**Calculated effective electron mass and band gap for crystals of three elements**

Below are 14 crystals of three elements. For each one, the table gives effective electron mass and band gap. The values come from LDA calculations in Elk. The crystal structures were relaxed beforehand with PBE.

```
crystal         structure  electron mass (mₑ)  band gap (eV)
KMgF3    cubic perovskite               0.507            6.6
BaSr3F8             Pm-3m               0.508            6.1
NaAlO2               R-3m               0.385            4.6
Sr3CdF8             Pm-3m               0.563            4.5
K2IBr              P4/mmm               0.306            2.8
BaTiO3   cubic perovskite               0.603            1.7
GeSiC2              P-4m2               0.308            1.5
YHSe                P-6m2               0.261            1.4
Al3As2P              P3m1               0.325            1.3
Al2AsP                R3m               0.322            1.3
ZrPtGe       half-Heusler               1.129            1.2
TaFeSb       half-Heusler               0.344            0.8
TiPtSn       half-Heusler               0.575            0.8
ScInN2             P4/mmm               0.088            0.3
```

Is band gap related to effective electron mass in this table? Not in any clear way. The effective electron mass ranges from 0.088 mₑ for ScInN2 to 1.129 mₑ for ZrPtGe.

Keep in mind that LDA usually gives band gaps smaller than the measured values.